Table of heat capacity at 300 K and basal-plane product of resistivity and mean free path for crystals that contain aluminium

This table collects heat capacity at 300 K and basal-plane product of resistivity and mean free path for 9 crystals that contain aluminium, all obtained from PBEsol calculations in Quantum ESPRESSO.

```
crystal           isobaric heat capacity at 300 K (J/(K·mol of atoms))  basal-plane product of resistivity and mean free path (×10⁻¹⁶ Ω m²)
TiAl3 (I4/mmm)                                                    22.5                                                                 14.1
SrAl2Si2 (P-3m1)                                                  22.6                                                                 47.9
AlRu (CsCl type)                                                  22.9                                                                  5.6
AlNi (R-3m)                                                       23.0                                                                 11.3
TiAl (P4/mmm)                                                     23.1                                                                  8.1
NbAlRu2 (P4/mmm)                                                  23.2                                                                 15.9
SrAl4 (I4/mmm)                                                    23.4                                                                 16.1
BaAl4 (I4/mmm)                                                    23.5                                                                 19.4
AlRu (NiAs type)                                                  23.6                                                                 11.6
```

The data give no clear link between the basal-plane product of resistivity and mean free path and the heat capacity at 300 K. The extremes of heat capacity at 300 K are 23.6 J/(K·mol of atoms) for AlRu (NiAs type) and 22.5 J/(K·mol of atoms) for TiAl3.